**Density and volume per atom of crystals that contain caesium**

For 12 crystals that contain caesium I calculated the density and volume per atom with PBE in VASP. The results are in the table that follows. Mean atomic mass is fixed by the formula, so it is not a result of these calculations.

| crystal | structure | mean atomic mass (u) | density (g/cm³) | volume per atom (Å³) |
|---|---|---|---|---|
| Cs4Sb | Im-3m | 130.7 | 2.8 | 78.08 |
| CsHgS | P4/mmm | 121.9 | 4.2 | 47.91 |
| CsRh3 | Im-3m | 110.4 | 9.0 | 20.41 |
| CsBr | rock salt | 106.4 | 3.5 | 50.51 |
| Cs2Rb3 | Pm-3m | 104.4 | 1.4 | 122.63 |
| Cs2SrBr4 | P4/mmm | 96.2 | 3.1 | 51.30 |
| Cs2B | cubic Laves | 92.2 | 3.0 | 50.80 |
| Cs5O3 | Pm-3m | 89.1 | 4.2 | 35.06 |
| Cs3HS | Pm-3m | 86.4 | 3.9 | 36.90 |
| CsTaAlP3 | P-6m2 | 72.3 | 5.4 | 22.28 |
| CsP2 | Pccm | 65.0 | 2.9 | 36.72 |
| CsNaP2 | Pmmm | 54.5 | 3.1 | 28.96 |

The data show an inverse link between volume per atom and density, although some crystals may not follow it. Not every crystal fits. Compared with CsNaP2, CsHgS has a larger volume per atom (47.91 Å³ versus 28.96 Å³) but a higher density (4.2 g/cm³ versus 3.1 g/cm³).

CsHgS is the denser of the two even with the larger volume per atom. The reason is the mean atomic mass, which is 121.9 u for CsHgS and 54.5 u for CsNaP2. Mean volume per atom: 29.32 Å³ for the 3 crystals that contain phosphorus, 54.84 Å³ for the others. I find the largest volume per atom for Cs2Rb3, 122.63 Å³, and the smallest volume per atom for CsRh3, 20.41 Å³.